For 8 crystals that contain selenium, the minimum optical phonon frequency, maximum zone-centre phonon frequency without LO shift and formation energy were calculated with PET-OMat-S, using UPET, and are given below.

```
crystal,min. optical phonon at Γ (cm⁻¹),"max. phonon at Γ, no LO shift (cm⁻¹)",formation energy (eV/atom)
Ti2Pt2SeS7 (Cm),80,406.53,-0.78
MgCuSeS (Pmm2),76,341.41,-0.65
La2ScAlSe6 (Fm-3m),-110,334.90,-1.34
Zn2Pb3Se2S3 (R3m),-37,259.61,-0.47
Cd4HgSe4S (R3m),21,254.66,-0.54
Zn2HgSe3 (P1),26,238.28,-0.39
MgHg2Se2S (P3m1),-72,218.02,-0.41
ZnCd3Te2Se2 (P3m1),28,182.00,-0.53
```

Where the maximum zone-centre phonon frequency without LO shift was higher, the formation energy was usually lower. The tendency did not hold for Zn2HgSe3 and ZnCd3Te2Se2. Zn2HgSe3 had a maximum zone-centre phonon frequency without LO shift of 238.28 cm⁻¹ and a formation energy of -0.39 eV/atom, while ZnCd3Te2Se2 had 182.00 cm⁻¹ and -0.53 eV/atom, so the higher maximum zone-centre phonon frequency without LO shift came with the higher formation energy. A mean formation energy of -0.45 eV/atom was found for the 3 crystals that contain mercury, compared with -0.75 eV/atom for the remaining ones. MgCuSeS and La2ScAlSe6 had nearly the same maximum zone-centre phonon frequency without LO shift, 341.41 cm⁻¹ and 334.90 cm⁻¹, but clearly different formation energies, -0.65 eV/atom and -1.34 eV/atom. The highest formation energy in the table, -0.39 eV/atom, was found for Zn2HgSe3. The lowest, -1.34 eV/atom, was found for La2ScAlSe6. Imaginary phonon frequencies were written as negative numbers in the table. Where they appeared, the structure was taken to be unstable in the given form.